Formation energy, density and volume per atom of crystals of space group P3m1

For 11 crystals of space group P3m1 we computed the formation energy, density and volume per atom with PET-OMat-S in UPET 0.3.1, and the results are collected in the table. The mean atomic mass is included for reference and is simply worked out from the formula of each crystal.

| crystal | formation energy (eV/atom) | density (g/cm³) | volume per atom (Å³) | mean atomic mass (u) |
|---|---|---|---|---|
| GeSn2Pb3 | 0.193 | 6.80 | 37.94 | 155.3 |
| CdPbTe2 | -0.332 | 5.66 | 42.15 | 143.7 |
| MnPdBiSb | -0.121 | 9.23 | 22.14 | 123.0 |
| WMoSi | 0.177 | 11.20 | 15.21 | 102.6 |
| Al5InSb6 | -0.127 | 4.34 | 31.24 | 81.7 |
| Ni3Pt2Si3Ge2 | -0.121 | 8.52 | 15.51 | 79.6 |
| ZrW2MoN4 | -0.579 | 11.91 | 10.64 | 76.4 |
| Zr4Ta2CN5 | -1.134 | 9.15 | 12.24 | 67.4 |
| Al3Ga3SbP5 | -0.403 | 3.53 | 22.23 | 47.2 |
| YGa3N4 | -0.643 | 5.51 | 13.34 | 44.3 |
| AlGa4BN6 | -0.603 | 5.22 | 10.63 | 33.4 |

If you compare two crystals from the table, the one with the higher mean atomic mass usually also has the larger volume per atom. An example that breaks the trend is WMoSi, which has a higher mean atomic mass than Al3Ga3SbP5 (102.6 u and 47.2 u) but a volume per atom that is smaller (15.21 Å³ and 22.23 Å³). In the volume per atom column the two ends are CdPbTe2 and AlGa4BN6: CdPbTe2 has the largest volume per atom with 42.15 Å³, and AlGa4BN6 the smallest volume per atom with 10.63 Å³. The 4 crystals that contain nitrogen have a mean volume per atom of 11.71 Å³, the others one of 26.63 Å³.